This section reports calculated values of the defect formation energy, outward shift of the neighbours and maximum shift of a host atom for 14 point defects in crystals that contain aluminium. All calculations were carried out in VASP 6.6.1 at the PBE level.

| crystal | crystal structure | defect | defect formation energy (eV) | mean outward shift of neighbours (Å) | max. shift of a host atom (Å) |
|---|---|---|---|---|---|
| ScAl2InN4 | P3m1 | N vacancy (next to 3 Al and 1 Sc), cell of 31 atoms | 4.272 | 0.02 | 0.110 |
| Al3As3N8 | Pm | N vacancy (site 4 of 8), cell of 27 atoms | -0.145 | 0.09 | 0.469 |
| Al2GaP3 | Cm | Ga-on-Al antisite (site 4 of 4), cell of 24 atoms | 0.428 | 0.00 | 0.009 |
| ScAlGa2N4 | P3m1 | Al-on-Ga antisite (site 1 of 2), cell of 32 atoms | -1.806 | -0.05 | 0.056 |
| Al4SbAs2P | Pm | As vacancy (site 1 of 2), cell of 31 atoms | 3.651 | -0.20 | 0.540 |
| AlGaAsN | R3m | Ga vacancy, cell of 27 atoms | -0.604 | 0.18 | 0.453 |
| Al2SbAs | Cm | Al vacancy (site 5 of 6), cell of 23 atoms | 2.621 | -0.19 | 0.343 |
| TiAl10Mo | P312 | Ti-on-Al antisite (site 4 of 5), cell of 36 atoms | -0.750 | 0.01 | 0.028 |
| AlB4PN4 | R3m | P vacancy, cell of 39 atoms | 1.769 | 0.03 | 0.482 |
| Ti4AlMo2Sn | R-3m | Al-on-Sn antisite, cell of 32 atoms | -0.253 | -0.05 | 0.057 |
| AlGa2N3 | P6_3mc | N vacancy (next to 3 Al and 1 Ga), cell of 35 atoms | 5.237 | -0.01 | 0.153 |
| AlGaInSb3 | P3m1 | In-on-Al antisite, cell of 24 atoms | 0.097 | 0.11 | 0.149 |
| Sc3AlN4 | C2/m | Sc vacancy (site 1 of 2), cell of 31 atoms | 8.930 | 0.12 | 0.134 |
| GaAlSb2 | R3m | Al-on-Sb antisite (next to 3 Al and 1 Ga), cell of 28 atoms | 2.204 | -0.11 | 0.181 |

No clear relation between defect formation energy and outward shift of the neighbours can be seen in this table. The 4 crystals that contain antimony have a mean outward shift of the neighbours of -0.10 Å, compared with 0.03 Å for the remaining ones.

All defects considered are neutral. Their energies refer to atoms exchanged with the pure elements.